# Table of elastic constant C33, shear modulus, bulk modulus and elastic constant C11: crystals of space group R-3m

Each row gives the calculated elastic constant C33, shear modulus, bulk modulus and elastic constant C11 of one of 9 crystals of space group R-3m (rVV10, the unnamed code).

| crystal | C33 (GPa) | shear modulus (GPa) | bulk modulus (GPa) | C11 (GPa) |
|---|---|---|---|---|
| PbSb2Te2S2 | 46.88 | 21.95 | 38.58 | 82 |
| GeSb2Te4 | 45.64 | 22.81 | 35.95 | 76 |
| Bi2Te2Se | 41.64 | 19.67 | 34.71 | 72 |
| CdCl2 | 27.57 | 11.02 | 24.98 | 56 |
| PbAs2Te2Se2 | 47.23 | 23.93 | 40.17 | 87 |
| PbAs2Te2S2 | 47.06 | 23.40 | 40.28 | 92 |
| Sn3TeSe8 | 31.53 | 14.67 | 30.44 | 80 |
| GeSn3I8 | 25.00 | 6.99 | 16.96 | 29 |
| PbBi2Te2S2 | 45.35 | 21.04 | 37.63 | 79 |

PbAs2Te2Se2 has the highest elastic constant C33 in the table, 47.23 GPa, and GeSn3I8 the lowest, 25.00 GPa. Broadly, shear modulus and elastic constant C33 rise together, so a higher shear modulus usually means a higher elastic constant C33. The trend fails for GeSb2Te4 against PbSb2Te2S2. With the higher shear modulus (22.81 GPa against 21.95 GPa), GeSb2Te4 has the lower elastic constant C33 (45.64 GPa against 46.88 GPa).